Calculated density and mean nearest-neighbour distance of crystals of space group R-3m

The following table holds calculated values of the density and mean nearest-neighbour distance for 13 crystals of space group R-3m. The calculations were done with r2SCAN in VASP 6.6.1. The column with the mean atomic mass is given by the formula alone and is not a calculated result.

```
crystal,density (g/cm³),mean atomic mass (u),mean nearest-neighbour distance (Å)
TaMo3,12.0,117,2.75
Ta2AlC,11.4,100,2.35
ZnCdTe2,7.0,108,2.92
Cd4SnSe3S2,6.3,87,2.81
Mg4Zn3O7,5.1,29,2.11
NaLaTe2,5.0,104,3.25
Mg2AlGa3O8,4.8,29,1.95
LaCuSe2,4.5,90,2.43
Cu2H3BrO3,4.3,29,1.34
LiInS2,4.1,46,2.64
KInS2,3.8,55,2.79
Ca2PI,3.3,60,2.99
Li2HCl,1.6,13,2.31
```

- Of all crystals listed, TaMo3 has the highest density, at 12.0 g/cm³, and Li2HCl the lowest, at 1.6 g/cm³.
- The density and the mean atomic mass broadly rise together: the crystals with a higher density mostly have a higher mean atomic mass.
- This does not hold for Mg4Zn3O7 and Ca2PI. The density of Mg4Zn3O7 is higher (5.1 g/cm³ against 3.3 g/cm³), but its mean atomic mass is lower, at 29 u against 60 u.
- The atoms of Ca2PI occupy more room than those of Mg4Zn3O7 (29.8 Å³ against 9.5 Å³ per atom). As density is the mean atomic mass over the volume per atom, this is why Ca2PI is the less dense crystal even though its atoms are heavier.
- For Mg4Zn3O7 and NaLaTe2, the density is nearly the same, 5.1 g/cm³ against 5.0 g/cm³. Their mean atomic masses, however, are clearly different, 29 u against 104 u.

These results say nothing about whether each crystal can be made, and some of the crystals exist only on paper.